Using LDA as implemented in Quantum ESPRESSO, we obtain the surface energy, minimum direct gap and ionisation energy of 7 films with (110) faces, shown in the table.

\begin{tabular}{lrrrrr}
\hline
crystal & crystal structure & film & surface energy (J/m²) & minimum direct gap (eV) & ionisation energy (eV) \\
\hline
PbSe(110) & rock salt & 13.1 Å & 0.5 & 0.7 & 4.815 \\
InSb(110) & zinc blende & 11.4 Å & 0.5 & 0.6 & 4.702 \\
GaSb(110) & zinc blende & 10.7 Å & 0.7 & 0.7 & 4.673 \\
InP(110) & zinc blende & 10.3 Å & 0.8 & 1.1 & 5.326 \\
In2Si2O7(110) & C2/m & 10.3 Å & 1.1 & 2.7 & 7.610 \\
Sc3AlInN5(110) & I4mm & 6.6 Å & 1.2 & 1.1 & 4.134 \\
ScAlN2(110) & P4/mmm & 6.4 Å & 1.3 & 1.3 & 3.831 \\
\hline
\end{tabular}

In most cases, the crystal with the higher surface energy also has the larger minimum direct gap. Sc3AlInN5(110) departs from this trend: its surface energy is higher than that of In2Si2O7(110) (1.2 J/m² against 1.1 J/m²), yet its minimum direct gap is smaller (1.1 eV against 2.7 eV).